This entry covers 6 crystals of space group Pnma. Their net spin moments per atom come from r2SCAN+rVV10 calculations run in VASP. All calculations start from structures that had already been relaxed with PBE. Keep in mind that the mean atomic mass comes straight from the formula, not from the calculations.

```
crystal	net moment per atom (μB)	mean atomic mass (u)
CoAs	0.2	67
FeAs	0.0	65
Co2Ge	0.6	63
LaVO3	0.4	48
FeP	0.0	43
MgRuO3	0.4	35
```

Knowing the mean atomic mass of a crystal in this table tells you little about its net spin moment per atom.